## Point defects in crystals that contain cobalt and their outward shift of the neighbours, defect formation energy and maximum shift of a host atom

For each of 9 point defects in crystals that contain cobalt, the outward shift of the neighbours, defect formation energy and maximum shift of a host atom were calculated using PBEsol as implemented in VASP, and the results are collected in the following table.

| crystal | crystal structure | defect | mean outward shift of neighbours (Å) | defect formation energy (eV) | max. shift of a host atom (Å) |
|---|---|---|---|---|---|
| Fe2Co | R32 | Fe-on-Co antisite, cell of 24 atoms | 0.00 | -0.1 | 0.0 |
| CoNi3 | I4/mmm | Ni vacancy (site 2 of 2), cell of 31 atoms | -0.03 | 1.9 | 0.0 |
| CoMo15 | Pm-3m | Mo vacancy (site 1 of 4), cell of 31 atoms | -0.02 | 2.9 | 0.0 |
| Al4Co2PtRu | Cmmm | Co-on-Pt antisite, −1.5% biaxial strain in the (001) plane, cell of 32 atoms | -0.04 | 1.0 | 0.1 |
| ScZrCo4 | F-43m | Sc-on-Co antisite, cell of 24 atoms | 0.07 | 1.6 | 0.1 |
| HfCo2 | cubic Laves | Hf-on-Co antisite, cell of 24 atoms | 0.06 | 0.7 | 0.1 |
| LiCoO2 | R-3m | Co vacancy, cell of 27 atoms | 0.18 | 2.4 | 0.2 |
| CoNi3Si8 | Pmmm | Co-on-Si antisite (next to 4 Ni), cell of 24 atoms | 0.15 | 0.6 | 0.2 |
| Co2Pd | Immm | Pd vacancy, cell of 26 atoms | -0.07 | 2.2 | 0.3 |

No clear relation between the outward shift of the neighbours and the maximum shift of a host atom is apparent in this table. Across the table, the outward shift of the neighbours is largest for the Co vacancy in LiCoO2 (0.18 Å) and smallest for the Pd vacancy in Co2Pd (-0.07 Å).